# Computed shear modulus and volume per atom for crystals with the fcc structure

For 12 crystals with the fcc structure, the shear modulus and volume per atom were calculated with AM05 using VASP. The results are tabulated below.

| crystal | shear modulus (GPa) | volume per atom (Å³) |
|---|---|---|
| Ir | 251 | 13.98 |
| Ru | 203 | 13.29 |
| Fe | 191 | 9.83 |
| Rh | 180 | 13.41 |
| Ni | 109 | 10.34 |
| Cu | 60 | 11.34 |
| Ti | 38 | 16.70 |
| Al | 38 | 16.08 |
| Ag | 35 | 16.64 |
| Au | 25 | 16.91 |
| Sn | 6 | 26.36 |
| K | 1 | 74.20 |

In general, the shear modulus was lower where the volume per atom was larger. An exception appeared between Ir and Ni. The volume per atom was 13.98 Å³ for Ir and 10.34 Å³ for Ni, but the shear modulus was 251 GPa and 109 GPa, so the shear modulus of Ir was higher. The volume per atom was largest for K, with 74.20 Å³, and smallest for Fe, with 9.83 Å³.